For 7 crystals of space group P-4m2, the table gives the Debye temperature and mean nearest-neighbour distance as calculated with PBEsol+D3(BJ) in SIESTA. Unlike the other values, the mean atomic mass follows directly from the formula.

```json
[
  {"crystal": "HgCdSe2", "elastic Debye temperature (K)": 143.5, "mean atomic mass (u)": 117.7, "mean nearest-neighbour distance (Å)": 2.607},
  {"crystal": "ZnHgSe2", "elastic Debye temperature (K)": 172.9, "mean atomic mass (u)": 106.0, "mean nearest-neighbour distance (Å)": 2.499},
  {"crystal": "MgCdTe2", "elastic Debye temperature (K)": 154.4, "mean atomic mass (u)": 98.0, "mean nearest-neighbour distance (Å)": 2.774},
  {"crystal": "In2AsP", "elastic Debye temperature (K)": 262.9, "mean atomic mass (u)": 83.9, "mean nearest-neighbour distance (Å)": 2.568},
  {"crystal": "MgCdSe2", "elastic Debye temperature (K)": 194.5, "mean atomic mass (u)": 73.7, "mean nearest-neighbour distance (Å)": 2.579},
  {"crystal": "Ga2AsP", "elastic Debye temperature (K)": 374.1, "mean atomic mass (u)": 61.3, "mean nearest-neighbour distance (Å)": 2.384},
  {"crystal": "CdZnS2", "elastic Debye temperature (K)": 270.0, "mean atomic mass (u)": 60.5, "mean nearest-neighbour distance (Å)": 2.373}
]
```

For Debye temperature, the values run between 143.5 K for HgCdSe2 and 374.1 K for Ga2AsP. Crystals with a higher Debye temperature mostly have a lower mean atomic mass. The tendency does not hold for ZnHgSe2 and MgCdTe2. With 172.9 K against 154.4 K, ZnHgSe2 has the higher Debye temperature, yet its mean atomic mass (106.0 u) is higher than that of MgCdTe2 (98.0 u). A mean Debye temperature of 170.3 K holds for the 3 crystals that contain selenium, against 265.4 K for the remaining ones.